## Calculated maximum atomic spin moment, degree of spin polarisation near the Fermi level, density of states near the Fermi level and mean nearest-neighbour distance of crystals of space group I4/mmm

Here we compare 8 crystals of space group I4/mmm by their maximum atomic spin moment, degree of spin polarisation near the Fermi level, density of states near the Fermi level and mean nearest-neighbour distance. The values are not measured but calculated, with PBEsol in VASP 6.6.1.

| crystal | max. spin moment of an atom (μB) | degree of spin polarisation (%) | DOS within 0.2 eV of the Fermi level (states/eV per atom) | mean nearest-neighbour distance (Å) |
|---|---|---|---|---|
| Sm2TeO2 | 5.1 | 96 | 3.036 | 2.509 |
| Nd2TeO2 | 2.9 | 100 | 2.656 | 2.522 |
| Nd2NiO4 | 2.7 | 91 | 1.844 | 2.125 |
| Nd2ZnO4 | 2.8 | 100 | 1.524 | 2.169 |
| GdFe2Ge2 | 6.8 | 33 | 0.996 | 2.466 |
| GdTiGe | 7.0 | 8 | 0.880 | 2.805 |
| Ba2Ni2S2OF2 | 0.2 | 25 | 0.556 | 2.368 |
| MnAgGe | 3.2 | 2 | 0.424 | 2.490 |

On the whole, the mean nearest-neighbour distance is larger where the maximum atomic spin moment is larger, though the tendency is not without exceptions. Not every pair fits, however. For GdFe2Ge2 and Nd2TeO2 the maximum atomic spin moment is 6.8 μB and 2.9 μB, and the mean nearest-neighbour distance is 2.466 Å and 2.522 Å, so the larger maximum atomic spin moment here goes with the smaller mean nearest-neighbour distance. The largest mean nearest-neighbour distance in the table belongs to GdTiGe, at 2.805 Å, and the smallest to Nd2NiO4, at 2.125 Å.